### Computed values for crystals of two elements: formation energy and density

For 11 crystals of two elements we have calculated the formation energy and density with PET-OMAD-S, using UPET 0.3.1, and the results are collected in the following table. One column stands apart: the mean atomic mass is fixed by the formula and is not a result of the calculations.

| crystal | structure | formation energy (eV/atom) | density (g/cm³) | mean atomic mass (u) |
|---|---|---|---|---|
| SrCa2 | C2/c | 0.013 | 2.1 | 55.93 |
| B4C3 | R-3m | 0.236 | 3.0 | 11.32 |
| Al12W | Im-3 | -0.062 | 3.9 | 39.05 |
| NaCd | Pmmn | -0.004 | 4.7 | 67.70 |
| Ti5Nb | Cm | 0.043 | 5.5 | 55.37 |
| TiNb | R-3m | 0.167 | 6.7 | 70.39 |
| Au2Cl3 | R-3c | -0.024 | 7.6 | 100.06 |
| V3Sn | Pm-3n | -0.108 | 7.7 | 67.88 |
| Zr2Ag | I4/mmm | -0.118 | 7.8 | 96.77 |
| NbGa3 | I4/mmm | -0.359 | 8.1 | 75.52 |
| GaRe3 | Pm-3n | 0.220 | 18.2 | 157.09 |

The density tends to follow the mean atomic mass. Crystals whose mean atomic mass is higher mostly show a higher density, though not in every case. SrCa2 is an exception: its mean atomic mass is higher than that of Al12W (55.93 u against 39.05 u), yet its density is lower, 2.1 g/cm³ against 3.9 g/cm³. One might expect SrCa2, with its heavier atoms, to be the denser crystal. It is the less dense one because its volume per atom is 44.00 Å³, against 16.46 Å³ for Al12W, and density is mean atomic mass divided by this volume. Another departure concerns Au2Cl3 and NbGa3. Although Au2Cl3 has the higher mean atomic mass of the two, 100.06 u as opposed to 75.52 u, it shows the lower density: 7.6 g/cm³ against 8.1 g/cm³ for NbGa3. The atoms of Au2Cl3 are heavier than those of NbGa3, yet Au2Cl3 is less dense. The explanation is that each atom takes up more room, 21.95 Å³ against 15.46 Å³, and since density is mean atomic mass over volume per atom, the volume wins. The highest density in the table belongs to GaRe3 (18.2 g/cm³), the lowest to SrCa2 (2.1 g/cm³).